**Overview of the calculated elastic constant C33, longitudinal speed of sound, density and Debye temperature of crystals that contain niobium**

Calculations with PBEsol in the unnamed code were carried out for 10 crystals that contain niobium. The resulting elastic constant C33, longitudinal speed of sound, density and Debye temperature are summarized in the table.

| crystal | C33 (GPa) | longitudinal speed of sound (km/s) | density (g/cm³) | elastic Debye temperature (K) |
|---|---|---|---|---|
| Nb3Te4 (P6_3/m) | 139.3 | 4.1 | 7.412 | 273.4 |
| NbSi2 (P6_422) | 468.5 | 8.2 | 5.737 | 688.8 |
| Ta3NbC4 (I4/mmm) | 779.1 | 7.1 | 12.951 | 631.8 |
| Zr2NbCN2 (I4mm) | 591.8 | 8.2 | 7.502 | 691.3 |
| TiNbSi (P-62m) | 261.1 | 7.1 | 6.020 | 525.9 |
| Nb4SeS3 (P-6m2) | 366.8 | 6.6 | 7.208 | 491.9 |
| Nb2VCN2 (I4mm) | 686.7 | 8.4 | 7.585 | 710.3 |
| TaNb2N3 (R32) | 825.5 | 7.9 | 10.625 | 707.7 |
| Nb2Si2CN (P4mm) | 339.4 | 8.0 | 6.502 | 669.6 |
| NbAlRh2 (P4/mmm) | 346.7 | 6.3 | 9.489 | 474.2 |

In most cases, the Debye temperature is higher where the elastic constant C33 is higher. The tendency does not hold for Ta3NbC4 and NbSi2. With an elastic constant C33 of 779.1 GPa, Ta3NbC4 exceeds NbSi2 (468.5 GPa), but its Debye temperature, 631.8 K, is lower than that of NbSi2, 688.8 K.

The 4 crystals that contain nitrogen have a mean elastic constant C33 of 610.9 GPa, compared with 393.6 GPa for the remaining crystals. The elastic constant C33 is highest for TaNb2N3 (825.5 GPa) and lowest for Nb3Te4 (139.3 GPa).